**A table of density of states near the Fermi level and defect formation energy for point defects in crystals that contain silicon**

In this example, VASP 6.6.1 and r2SCAN were used to calculate the density of states near the Fermi level and defect formation energy for 9 point defects in crystals that contain silicon, and the results are collected in the table below.

| crystal | crystal structure | defect | DOS within 0.4 eV of the Fermi level (states/eV per atom) | defect formation energy (eV) |
|---|---|---|---|---|
| Si4GeC2 | R3m | Ge interstitial, cell of 43 atoms | 0.148 | 2.808 |
| CoNiSi4 | R-3m | Si-on-Co antisite, cell of 24 atoms | 0.229 | 3.912 |
| HfSi2 | Cmcm | Hf-on-Si antisite (next to 6 Hf and 2 Si), cell of 30 atoms | 0.245 | 2.822 |
| LaIrSi3 | I4mm | Si vacancy (4-fold site), cell of 24 atoms | 0.338 | 2.148 |
| ZrPt3Si4 | Pm | Zr vacancy, cell of 31 atoms | 0.390 | 1.897 |
| HfTiTa2Si8 | Pm | Ta-on-Si antisite (site 3 of 8), cell of 24 atoms | 0.401 | 1.495 |
| HfReSi | P-62m | Si vacancy (9-fold site), cell of 26 atoms | 0.406 | 4.381 |
| V2Mo8Si3Ge3 | C2 | Ge-on-Si antisite (next to 2 Ge and 8 Mo), cell of 32 atoms | 0.575 | 0.821 |
| Ti4Ni3PtSi4 | Pm | Si vacancy (site 1 of 4), cell of 23 atoms | 0.619 | 3.937 |

Looking down the column, the Si vacancy in Ti4Ni3PtSi4 has the highest density of states near the Fermi level in the table (0.619 states/eV per atom), while the Ge interstitial in Si4GeC2 has the lowest (0.148 states/eV per atom). In this set of crystals, the defect formation energy does not tell us much about the density of states near the Fermi level. The two show no clear connection. Compare the Si-on-Co antisite in CoNiSi4 and the Si vacancy in Ti4Ni3PtSi4: their defect formation energy is nearly the same (3.912 eV and 3.937 eV), but their density of states near the Fermi level differs clearly (0.229 states/eV per atom and 0.619 states/eV per atom). The defects are neutral, and their energies are for atoms exchanged with the pure elements.